The maximum shift of a host atom and outward shift of the neighbours of 16 point defects in crystals that contain cadmium in this table come from PET-MAD-S 1.6 calculations in UPET 0.3.1.

| crystal | crystal structure | defect | max. shift of a host atom (Å) | mean outward shift of neighbours (Å) |
|---|---|---|---|---|
| CdPbTeSe | R3m | Te-on-Se antisite, −0.5% biaxial strain in the (0001) plane, cell of 28 atoms | 0.14 | 0.106 |
| CdAuSb | half-Heusler | Sb vacancy, cell of 23 atoms | 0.18 | 0.068 |
| Cd5HgS6 | P3m1 | Hg-on-Cd antisite (site 4 of 5), cell of 36 atoms | 0.04 | 0.022 |
| Cd2HgSeS2 | P3m1 | Hg-on-Cd antisite (next to 4 S), cell of 24 atoms | 0.02 | 0.021 |
| Mg2Cd3Ag3 | P-6m2 | Ag-on-Mg antisite (site 2 of 2), cell of 24 atoms | 0.04 | -0.014 |
| Na2CdSn | P6_3/mmc | Cd-on-Na antisite, cell of 32 atoms | 0.27 | -0.065 |
| ZnCd5Hg2Se8 | Cm | Se vacancy (site 1 of 8), cell of 31 atoms | 1.23 | -0.073 |
| CdAg | CsCl type | Ag vacancy, cell of 31 atoms | 0.13 | -0.128 |
| Na2CdPb | F-43m | Pb vacancy, cell of 31 atoms | 0.35 | -0.178 |
| ZnCdTeSe | P3m1 | Cd vacancy, cell of 35 atoms | 0.22 | -0.216 |
| HgCdTe2 | R3m | Hg vacancy (site 2 of 2), cell of 31 atoms | 0.26 | -0.259 |
| CdHg3Se4 | P-42m | Cd vacancy, −0.5% biaxial strain in the (001) plane, cell of 31 atoms | 0.27 | -0.268 |
| Cd2HgTeS2 | P3m1 | Cd vacancy (next to 1 S and 3 Te), cell of 23 atoms | 0.32 | -0.291 |
| Cd4HgS5 | R3m | S vacancy (site 1 of 5), cell of 29 atoms | 0.67 | -0.294 |
| Zn6CdHgS8 | P3m1 | S vacancy (site 1 of 8), cell of 47 atoms | 0.55 | -0.380 |
| Cd5Te4Se | R3m | Te vacancy (site 3 of 4), cell of 29 atoms | 0.91 | -0.429 |

A smaller outward shift of the neighbours is mostly found in crystals whose maximum shift of a host atom is larger. Compare the Se vacancy in ZnCd5Hg2Se8 and the Cd vacancy in CdHg3Se4: the maximum shift of a host atom is larger for the Se vacancy in ZnCd5Hg2Se8 (1.23 Å, against 0.27 Å), but the outward shift of the neighbours is larger (-0.073 Å, against -0.268 Å). Maximum shift of a host atom ranges from 0.02 Å for the Hg-on-Cd antisite in Cd2HgSeS2 to 1.23 Å for the Se vacancy in ZnCd5Hg2Se8.